## Volume per atom, product of resistivity and mean free path and Drude plasma energy of crystals of space group I4/mmm

For 8 crystals of space group I4/mmm we calculated the volume per atom, product of resistivity and mean free path and Drude plasma energy with PBE, using GPAW. The results are collected in the table below.

| crystal | volume per atom (Å³) | resistivity × mean free path (×10⁻¹⁶ Ω m²) | Drude plasma energy (eV) |
|---|---|---|---|
| Pt2Si | 15.9 | 11.237 | 7.0 |
| LaAl4 | 21.4 | 12.828 | 5.1 |
| TaW2 | 16.7 | 10.142 | 6.5 |
| Al3Cu | 15.2 | 6.296 | 10.4 |
| Hf2Zn | 19.9 | 12.625 | 4.2 |
| Li2Mg | 20.1 | 9.023 | 7.0 |
| WMo2 | 15.9 | 6.900 | 7.9 |
| TaNi2 | 13.3 | 13.415 | 4.1 |

The volume per atom spans a range from 13.3 Å³ for TaNi2 up to 21.4 Å³ for LaAl4. Comparing the Drude plasma energy column with the volume per atom column, we find no clear pattern between the two.